The table lists maximum atomic spin moment and band gap for 6 films that contain cadmium. All values were calculated with PBE in CP2K 2026.2. Before these calculations, all structures had been relaxed with PBEsol.

| crystal | crystal structure | film | max. spin moment of an atom (μB) | band gap (eV) |
|---|---|---|---|---|
| MnCdTeSe(11-20) | R3m | 4.4 Å | 4.790 | 0.8 |
| CdCoAs(100) | P4/nmm | 6.0 Å | 0.000 | 0.0 |
| CrCdTeS(11-20) | P3m1 | 7.6 Å | 3.493 | 0.2 |
| CrCdTe2(010) | R3m | 8.9 Å | 4.177 | 0.0 |
| MnCd2S3(010) | Imm2 | 12.1 Å | 4.626 | 0.8 |
| La2MnGa3Cd3(111) | – | 10 Å, Cd at the surface | 3.549 | 0.0 |

For MnCdTeSe(11-20) the maximum atomic spin moment is 4.790 μB, the largest value here. For CdCoAs(100) it is 0.000 μB, the smallest value. The maximum atomic spin moment and the band gap tend to increase together in this table. The tendency does not hold for CrCdTe2(010) and CrCdTeS(11-20). Here CrCdTe2(010) has the larger maximum atomic spin moment, 4.177 μB against 3.493 μB, but a smaller band gap, 0.0 eV against 0.2 eV. Averaged over the 3 crystals that contain manganese, the maximum atomic spin moment is 4.322 μB. Over the remaining crystals it is 2.557 μB.